**Volume per atom, density and maximum zone-centre phonon frequency without LO shift of crystals that contain silicon**

Using the chgnet package with CHGNet 0.3.0, I obtained volume per atom, density and maximum zone-centre phonon frequency without LO shift for 9 crystals that contain silicon. These are listed in the table.

```
crystal           volume per atom (Å³)  density (g/cm³)  max. phonon at Γ, no LO shift (cm⁻¹)
Hf2WSiO8 (P2)                   11.197            8.613                                725.68
Hf2SiPbO8 (P2)                  11.599            8.592                                749.32
W2MoSi6 (C222)                  13.612            8.568                                319.41
RuSi (P2_13)                    13.131            8.166                                233.09
WSiO5 (Pmma)                    11.447            6.050                                979.58
RuSi2 (fluorite)                15.752            5.525                                126.30
TiSi (Pnma)                     14.803            4.260                                360.73
Si5Ge3 (Cmm2)                   21.675            3.431                                377.45
SiO2 (Imma)                     19.016            1.749                               1211.37
```

The volume per atom and the maximum zone-centre phonon frequency without LO shift do not appear to be related in any clear way here.